Band gaps of crystals of four elements

To get a feel for how such data can be read, we start from a table of 12 crystals of four elements. Their band gaps were calculated with HSE03 in the unnamed plane-wave code. Before these calculations, the crystal structures had already been relaxed with a different method, PBE. We should keep in mind that the mean atomic mass is fixed by the formula and is therefore not a calculated result.

\begin{tabular}{lrrr}
\hline
crystal & structure & band gap (eV) & mean atomic mass (u) \\
\hline
ZrSnPb2O6 & I4mm & 3.50 & 72.03 \\
BaTi3Pb2O9 & P3m1 & 3.62 & 55.95 \\
La2AlRuO6 & I4/m & 0.00 & 50.19 \\
Sr2ZrSnO6 & P4/mbm & 4.02 & 48.12 \\
SrLi2Ta2O7 & I4/mmm & 3.39 & 47.95 \\
Ca2TaSbO6 & I4/m & 2.44 & 47.89 \\
Ga3In3B2N8 & Cm & 1.05 & 42.96 \\
SiGeSn2O8 & Cmm2 & 2.73 & 38.84 \\
SrCaGe2O6 & P4/mmm & 1.60 & 36.90 \\
NaLaTi2O6 & P4/mmm & 3.15 & 35.36 \\
YSc3AlN5 & R3m & 0.89 & 32.08 \\
YAl6GaO12 & P1 & 5.24 & 25.63 \\
\hline
\end{tabular}

Of all the crystals listed, YAl6GaO12 has the largest band gap (5.24 eV) and La2AlRuO6 the smallest (0.00 eV). If we compare the band gap with the mean atomic mass, no clear pattern appears in these data.